Calculated surface energy and mean nearest-neighbour distance of films that contain germanium

The table lists the surface energy and mean nearest-neighbour distance of 11 films that contain germanium, calculated with MACE-MPA-0 in MACE 0.3.16.

```
crystal	crystal structure	film	surface energy (J/m²)	mean nearest-neighbour distance (Å)
CuAgGeSe3(010)	Cm	8.2 Å	0.24	2.4232
CoPtSiGe(100)	P2_1	8.9 Å	0.83	2.3659
GeO2(100)	rutile	8.8 Å	0.90	1.8729
GeSnO4(010)	P2_1/c	9.4 Å	0.96	1.9086
SiGeO4(010)	Cmmm	12.3 Å	0.96	1.8169
NiPdGe2(100)	Pmn2_1	7.1 Å	1.15	2.4154
NiPtSiGe(100)	Pmn2_1	7.1 Å	1.35	2.3636
GdFe2Ge2(100)	I4/mmm	4.0 Å	1.37	2.5099
PdRuGe2(010)	Pmn2_1	11.6 Å	1.56	2.5080
MoSiGe(010)	Cmmm	4.0 Å	1.64	2.5620
W2Si3Ge(010)	Amm2	6.9 Å	1.74	2.5745
```

Where the surface energy is higher, the mean nearest-neighbour distance is usually larger too. Compare GeSnO4(010) and CuAgGeSe3(010): surface energy 0.96 J/m² and 0.24 J/m², mean nearest-neighbour distance 1.9086 Å and 2.4232 Å. Despite the higher surface energy, GeSnO4(010) has the smaller mean nearest-neighbour distance. SiGeO4(010) and CoPtSiGe(100) also depart from the trend. The surface energy of SiGeO4(010) is higher, 0.96 J/m² compared with 0.83 J/m², but its mean nearest-neighbour distance of 1.8169 Å is smaller than the 2.3659 Å of CoPtSiGe(100). In the table, CuAgGeSe3(010) has the lowest surface energy, 0.24 J/m², and W2Si3Ge(010) the highest, 1.74 J/m².